Calculated values, RPBE in SIESTA: volume per atom, elastic constant C11 and band gap for 14 crystals with the zinc-blende structure, one row per crystal.

| crystal | volume per atom (Å³) | C11 (GPa) | band gap (eV) |
|---|---|---|---|
| SiGe | 22.849 | 129 | 0.8 |
| GeSn | 31.606 | 70 | 0.0 |
| TaGe | 25.650 | 102 | 0.0 |
| SiC | 10.710 | 388 | 1.5 |
| MgTe | 35.879 | 45 | 2.5 |
| CdS | 27.390 | 59 | 1.2 |
| TiC | 13.479 | 191 | 0.5 |
| HgSe | 30.888 | 53 | 0.0 |
| ZrC | 16.755 | 179 | 0.5 |
| GaAs | 25.150 | 99 | 0.0 |
| HgTe | 36.738 | 49 | 0.0 |
| SnC | 17.121 | 180 | 0.7 |
| WC | 13.157 | 324 | 0.0 |
| ZnSe | 24.515 | 81 | 1.4 |

On the whole the elastic constant C11 falls as the volume per atom rises, with some exceptions. I note TaGe as an exception. Against ZnSe, it has the larger volume per atom (25.650 Å³ against 24.515 Å³), while its elastic constant C11 is higher (102 GPa against 81 GPa). Of all rows, SiC shows the highest elastic constant C11, at 388 GPa. The lowest elastic constant C11 belongs to MgTe, at 45 GPa.